Calculations with PBEsol in VASP supplied the volume per atom and effective hole mass shown for the 18 crystals that contain oxygen in this table. The mean atomic mass needs no calculation of this kind, since it is fixed by the formula of each crystal.

```
crystal     structure  volume per atom (Å³)  hole mass (mₑ)  mean atomic mass (u)
CsRb5O6          Imm2                 22.34             2.3                    55
KTl2AsO4        I-42m                 19.28             0.4                    73
Ba3Ta2SnO9      P-3m1                 15.32             0.5                    69
Y2ScBiO6           R3                 14.06             5.6                    53
Hf2SnPb3O9     P4/mmm                 13.75             1.7                    83
LiAg3O2          Ibam                 13.63             0.5                    60
Ba3ZrAl2O8         Cm                 13.25             1.7                    49
BaTi2PbO6          Pm                 12.58             0.6                    54
Sr3HfTi2O9     P4/mmm                 12.51             1.4                    45
NaTiSnBiO6         R3                 12.24             1.5                    49
Sc2FeBiO6          R3                 12.18             2.7                    45
Hf2GeSnO8        Pmmn                 11.61             1.7                    56
VAgO3             R-3                 11.58             1.9                    41
SrHfGa2O6         R32                 11.02             2.2                    50
ZnCdSiO4         Imma                 10.98             1.0                    39
Al2SiO5          Pnnm                 10.77             3.0                    20
ZrSiGeSnO8        P-1                 10.41             1.7                    37
Mg3B2O6          Pnnm                  9.27             3.3                    17
```

The mean atomic mass and the volume per atom move largely in step, and a larger volume per atom is found mostly among the crystals whose mean atomic mass is higher. Among the crystals that break the pattern are Hf2GeSnO8 and Ba3ZrAl2O8, where a higher mean atomic mass for Hf2GeSnO8 (56 u against 49 u) goes with a smaller volume per atom (11.61 Å³ against 13.25 Å³). With a mean atomic mass of 55 u for CsRb5O6 and 54 u for BaTi2PbO6, the two are close in this respect, whereas the volume per atom is 22.34 Å³ for CsRb5O6 and 12.58 Å³ for BaTi2PbO6. The 3 crystals that contain silicon have a mean volume per atom of 10.72 Å³, while the remaining ones average 13.64 Å³.